**Computed band gaps in crystals that contain oxygen**

For 16 crystals that contain oxygen, we collect here the band gaps as obtained from PBE calculations carried out in SIESTA 5.4.2. Before these calculations, the crystal structures had been relaxed with r2SCAN. Note that the mean atomic mass is determined by the composition, not by the calculations.

```
crystal             mean atomic mass (u)  band gap (eV)
Ta2Al3N3O4 (I-4m2)                    46           0.00
SrGeCO (P3m1)                         47           0.00
HfTiW2O8 (Pmmm)                       60           0.00
La3Ta2N3O4 (I-4m2)                    74           0.00
ZrGeO4 (Cmmm)                         38           1.22
Ca2PbO4 (Pbam)                        50           1.59
HfTiO4 (Pmmm)                         48           1.86
Ta2O5 (Pmm2)                          63           1.91
TaNbO5 (Pmm2)                         51           1.91
Hf3Ti3N4O6 (Cm)                       52           1.92
ZrHfPb2O6 (P4mm)                      78           2.21
SnSiO4 (Pnc2)                         35           2.39
MoPbO4 (I4_1/a)                       61           2.66
NaHf2BiO6 (P4mm)                      68           2.78
Zr2NbAlO8 (I-4)                       36           2.91
SiGeO4 (I-4)                          27           5.29
```

Although the mean atomic mass of HfTiW2O8 (60 u) is close to that of MoPbO4 (61 u), the band gap is quite different: 0.00 eV for HfTiW2O8 against 2.66 eV for MoPbO4. Knowing the mean atomic mass of a crystal in this set says little about its band gap.

As a rule, band gaps from PBE come out smaller than the measured values.